The values in the following table are the effective hole mass, effective electron mass and minimum direct gap of 8 crystals of three elements. I obtained them from RPBE calculations carried out in Quantum ESPRESSO 7.5. Before these calculations I relaxed the crystal structures with a different method, PBEsol. The column of mean atomic mass needs no calculation, since the formula fixes it.

| crystal | structure | mean atomic mass (u) | hole mass (mₑ) | electron mass (mₑ) | minimum direct gap (eV) |
|---|---|---|---|---|---|
| Hf2SN2 | P6_3/mmc | 83 | 0.45 | 0.4 | 2.078 |
| Mg3Te2Se | P3m1 | 68 | 0.48 | 0.2 | 2.055 |
| In2PBr | Pmn2_1 | 85 | 0.42 | 0.4 | 1.258 |
| Si3PbC4 | Pmm2 | 42 | 0.69 | 0.3 | 1.236 |
| TaGaC2 | P6_3mc | 69 | 3.48 | 0.6 | 1.196 |
| Sr3ReH7 | P6_3/mmc | 41 | 2.27 | 1.0 | 1.117 |
| KAgTe | P4/nmm | 92 | 0.37 | 0.2 | 0.994 |
| Rb4PF | P-6m2 | 65 | 1.99 | 0.2 | 0.742 |

Where one crystal has a larger effective hole mass than another, its mean atomic mass is usually lower. The tendency does not hold for TaGaC2 and Si3PbC4: with 3.48 mₑ the effective hole mass of TaGaC2 is larger than the 0.69 mₑ of Si3PbC4, while the mean atomic mass of TaGaC2, 69 u, is higher than that of Si3PbC4, 42 u. I find the largest effective hole mass for TaGaC2 and the smallest for KAgTe, at 3.48 mₑ and 0.37 mₑ respectively.